Maximum atomic spin moment, distance to the site's neighbours, change in volume per atom and maximum gap near the Fermi level of point defects in crystals that contain oxygen

For 10 point defects in crystals that contain oxygen, the maximum atomic spin moment, distance to the site's neighbours, change in volume per atom and maximum gap near the Fermi level were calculated with PBE. The calculations were run in the unnamed plane-wave code, and the results are collected in the table.

```
crystal    crystal structure                                        defect  max. spin moment of an atom (μB)  mean distance to neighbours (Å)  change in volume (%)  max. gap near the Fermi level (eV)
In2PO5                   P-1                     N-doped, cell of 32 atoms                              0.07                            1.607                −0.011                               0.893
TiSe2O6               P2_1/c                    Sb-doped, cell of 36 atoms                              0.14                            2.157                 8.463                               1.659
Al2O3                   C2/m                                      12.5% Ge                              0.16                            1.913                 3.608                               2.173
SrWO4               I4_1/amd                                       12.5% V                              0.21                            1.722                −0.568                               3.803
TiO2                P4_2/mnm                    Ag-doped, cell of 48 atoms                              0.31                            2.079                 1.236                               1.139
LaInCu2O4               C2/m  25% N, +2% biaxial strain in the (001) plane                              0.32                            1.774                 0.222                               0.768
InGaZnO4                 R3m                     N-doped, cell of 28 atoms                              0.43                            2.157                 0.390                               0.801
MgHfSi2O7                 C2                    Au-doped, cell of 44 atoms                              0.49                            2.445                 2.131                               2.517
Ta2O5                   Cmmm                                       3.33% N                              0.51                            2.090                 0.404                               1.316
SiGeO4                P2_1/c                    Cr-doped, cell of 48 atoms                              1.65                            1.908                −0.063                               1.023
```

The change in volume per atom of Sb-doped TiSe2O6, 8.463 %, is the largest value in the table. At the other end, −0.568 % is obtained for SrWO4 with 12.5% V. In general, the distance to the site's neighbours is larger where the change in volume per atom is larger. Al2O3 with 12.5% Ge and N-doped InGaZnO4 go against this. Although the change in volume per atom of Al2O3 with 12.5% Ge (3.608 %) is larger than that of N-doped InGaZnO4 (0.390 %), a smaller distance to the site's neighbours is obtained for Al2O3 with 12.5% Ge: 1.913 Å against 2.157 Å.